The table below lists density and maximum zone-centre phonon frequency without LO shift for 11 crystals that contain tin. All values are calculated, using MACE-MPA-0+D3(BJ) in MACE 0.3.16.

| crystal | density (g/cm³) | max. phonon at Γ, no LO shift (cm⁻¹) |
|---|---|---|
| Zr2HfSnO8 (I-4) | 7.310 | 699.8 |
| SnO2 (I4_1/amd) | 6.023 | 645.6 |
| ZnSnO2 (P3m1) | 6.006 | 554.0 |
| ZnGe2SnN4 (Cm) | 5.985 | 796.2 |
| SiGe2SnO8 (Cmmm) | 5.944 | 839.1 |
| GeSn4Se10 (P-3m1) | 5.932 | 226.2 |
| SnSb2O6 (R3) | 5.630 | 685.0 |
| MgGe2SnN4 (Cm) | 5.385 | 803.0 |
| KGaSnO4 (P6_3) | 3.766 | 847.5 |
| HfSi2SnO8 (P3m1) | 2.987 | 1096.9 |
| SiGeSn2O8 (R3m) | 2.688 | 1033.2 |

HfSi2SnO8 has the highest maximum zone-centre phonon frequency without LO shift, at 1096.9 cm⁻¹. GeSn4Se10 has the lowest, at 226.2 cm⁻¹. Crystals with a higher maximum zone-centre phonon frequency without LO shift mostly have a lower density. It's a tendency, not a rule. Compare Zr2HfSnO8 with GeSn4Se10. Zr2HfSnO8 has a higher maximum zone-centre phonon frequency without LO shift (699.8 cm⁻¹ against 226.2 cm⁻¹). Its density, though, is higher: 7.310 g/cm³ against 5.932 g/cm³. ZnGe2SnN4 and SnSb2O6 are another exception. ZnGe2SnN4 has the higher maximum zone-centre phonon frequency without LO shift, 796.2 cm⁻¹ against 685.0 cm⁻¹. Still, its density is higher, 5.985 g/cm³ against 5.630 g/cm³. The mean maximum zone-centre phonon frequency without LO shift is 989.7 cm⁻¹ for the 3 crystals that contain silicon. For all others it is 657.2 cm⁻¹.

One caveat: some of these crystals exist only on paper. Whether all of them can be made is not shown by these calculations.